## Formation energies of crystals of space group P-6m2 that contain sulfur

The table below collects the formation energies for 10 crystals of space group P-6m2 that contain sulfur, computed with PBEsol in Quantum ESPRESSO. One column doesn't come from the calculations at all. The mean atomic mass follows directly from each formula.

| crystal | formation energy (eV/atom) | mean atomic mass (u) |
|---|---|---|
| BaSrHf2S6 | −1.796 | 77.43 |
| BaSrZr2S6 | −1.770 | 59.98 |
| BaSrGe2S6 | −0.956 | 56.26 |
| Sc2GaInS6 | −1.128 | 46.68 |
| CsLi2CuS2 | −0.170 | 45.74 |
| Mg4As2S | −0.528 | 39.87 |
| RbLi2CuS2 | −0.339 | 37.84 |
| KLi2CuS2 | −0.500 | 30.11 |
| NaLi2CuS2 | −0.748 | 27.42 |
| Na6CS | 0.152 | 22.75 |

If we look down the formation energy column, Na6CS has the highest formation energy, 0.152 eV/atom, while BaSrHf2S6 has the lowest formation energy, −1.796 eV/atom. There's a trend here: go to a higher formation energy and the mean atomic mass tends to be lower. Take CsLi2CuS2 and NaLi2CuS2, though. The formation energy of CsLi2CuS2 is higher, −0.170 eV/atom to −0.748 eV/atom, but its mean atomic mass, at 45.74 u, is higher than the 27.42 u of NaLi2CuS2. Some of these crystals exist only on paper, and calculations of this kind cannot tell whether all of them can be made.